# Crystals of space group P-3m1 that contain iridium: calculated elastic constant C33 and transverse speed of sound

The entries of the following table give the elastic constant C33 and transverse speed of sound of 6 crystals of space group P-3m1 that contain iridium, as computed with PET-OMat-S in UPET.

```
crystal	C33 (GPa)	transverse speed of sound (km/s)
FeNi2Ir	355	2.68
Ni7IrSi4	321	2.72
CoIr2Si6	221	2.41
KIrS2	101	2.60
NaIrS2	91	2.43
LiIrS2	83	2.39
```

The elastic constant C33 ranges from 83 GPa for LiIrS2 to 355 GPa for FeNi2Ir. Sorting the crystals by elastic constant C33 reveals a general tendency for the transverse speed of sound to be higher where the elastic constant C33 is higher. A counterexample is provided by FeNi2Ir, whose elastic constant C33 of 355 GPa is higher than the 321 GPa of Ni7IrSi4, while its transverse speed of sound of 2.68 km/s is lower than that of Ni7IrSi4, which is 2.72 km/s.